Calculated net spin moment per atom, volume per atom and density for crystals that contain mercury

This table covers 8 crystals that contain mercury. It shows net spin moment per atom, volume per atom and density. These were computed with LDA, using VASP.

```
crystal,structure,net moment per atom (μB),volume per atom (Å³),density (g/cm³)
CdNi4HgO8,F-43m,0.17,10.566,7.6
V4CdHgO8,F-43m,0.53,11.336,6.7
FeHgPd2O4,C2/m,0.20,12.435,8.9
MnHg,CsCl type,0.00,16.006,13.3
MnHgTeSe,R-3m,0.58,21.692,8.8
Tm4MgHgS8,F-43m,0.54,23.081,5.9
Tm4CdHgS8,F-43m,0.53,23.342,6.3
TmHg,CsCl type,0.61,23.603,13.0
```

Sort the crystals by net spin moment per atom. The volume per atom then mostly rises along the list. So a larger net spin moment per atom tends to go with a larger volume per atom. Compare V4CdHgO8 with MnHg. V4CdHgO8 has the larger net spin moment per atom: 0.53 μB against 0.00 μB. Its volume per atom is smaller, though: 11.336 Å³ against 16.006 Å³. Group the crystals. 3 of them contain thulium, with a mean net spin moment per atom of 0.56 μB. The others give a mean of 0.30 μB. The net spin moment per atom of V4CdHgO8 is 0.53 μB. For Tm4MgHgS8, it is 0.54 μB, nearly the same. But the volume per atom values are 11.336 Å³ and 23.081 Å³.